### Point defects in crystals that contain antimony: distance to the site's neighbours, density of states near the Fermi level and change in volume per atom

I calculated the distance to the site's neighbours, density of states near the Fermi level and change in volume per atom of 9 point defects in crystals that contain antimony with r2SCAN, using GPAW, and the table lists the results.

```
crystal     crystal structure                      defect  mean distance to neighbours (Å)  DOS within 0.4 eV of the Fermi level (states/eV per atom)  change in volume (%)
MgAgSb           half-Heusler  Ge-doped, cell of 24 atoms                            2.708                                                       0.13                -2.076
SrAg4Sb2                 R-3m                      25% Cd                            3.177                                                       0.22                 1.681
SrCu2Sb2               P4/nmm                      25% Bi                            2.730                                                       0.29                 2.225
SrCuSb               P6_3/mmc                      25% Sc                            3.007                                                       0.30                -6.978
Ag3Sb                    Pmm2                    16.7% Zn                            3.010                                                       0.32                -0.101
AuSb2                    Pa-3                      25% Zn                            2.785                                                       0.36                -0.787
PtBiSb                     R3                      25% In                            2.811                                                       0.41                -0.999
LaPd2Sb2               P4/nmm                      25% Pb                            2.746                                                       0.42                 1.669
ZrTiAl2Sb2               F222                      25% As                            3.096                                                       0.42                -3.441
```

In this table the density of states near the Fermi level and the distance to the site's neighbours show no clear relation. Averaged over the 3 crystals that contain silver, the density of states near the Fermi level comes to 0.22 states/eV per atom, against 0.37 states/eV per atom for the rest.